**Table of maximum zone-centre phonon frequency without LO shift, formation energy, Young's modulus and minimum optical phonon frequency for crystals of space group C2/m**

The following table holds calculated values of the maximum zone-centre phonon frequency without LO shift, formation energy, Young's modulus and minimum optical phonon frequency for 8 crystals of space group C2/m. The calculations were done with PET-MAD-S 1.6 in UPET 0.3.1.

```
crystal     max. phonon at Γ, no LO shift (cm⁻¹)  formation energy (eV/atom)  Young's modulus (GPa)  min. optical phonon at Γ (cm⁻¹)
Hg8Te4Se3S                                162.56                      -0.068                  43.08                           -71.90
Ca4ScNbSe8                                306.30                      -1.659                  50.60                          -158.95
Rb2CaHfSe4                                223.56                      -1.748                  65.52                            52.18
Ge3SnS4                                   229.09                      -0.234                  76.15                          -101.87
Al4Cu3                                    371.26                      -0.108                 101.62                            90.05
Ta2NbSi6                                  343.61                      -0.399                 314.32                           120.69
Ti2NbN3                                   603.33                      -1.710                 334.77                           105.50
Sc4InN5                                   598.95                      -1.763                 337.07                           140.85
```

- Where the minimum optical phonon frequency is higher, the Young's modulus is mostly higher too.
- An exception is seen with Hg8Te4Se3S and Ca4ScNbSe8: Hg8Te4Se3S has the higher minimum optical phonon frequency (-71.90 cm⁻¹ against -158.95 cm⁻¹), yet its Young's modulus (43.08 GPa) is lower than that of Ca4ScNbSe8 (50.60 GPa).
- Averaged over the 3 crystals that contain selenium, the minimum optical phonon frequency comes to -59.56 cm⁻¹. The other crystals give a mean of 71.04 cm⁻¹.
- The minimum optical phonon frequency ranges from -158.95 cm⁻¹ for Ca4ScNbSe8 to 140.85 cm⁻¹ for Sc4InN5.

A remark on the phonon table: imaginary frequencies are shown as negative numbers. Such a frequency is taken to mean that the structure is not stable as it stands.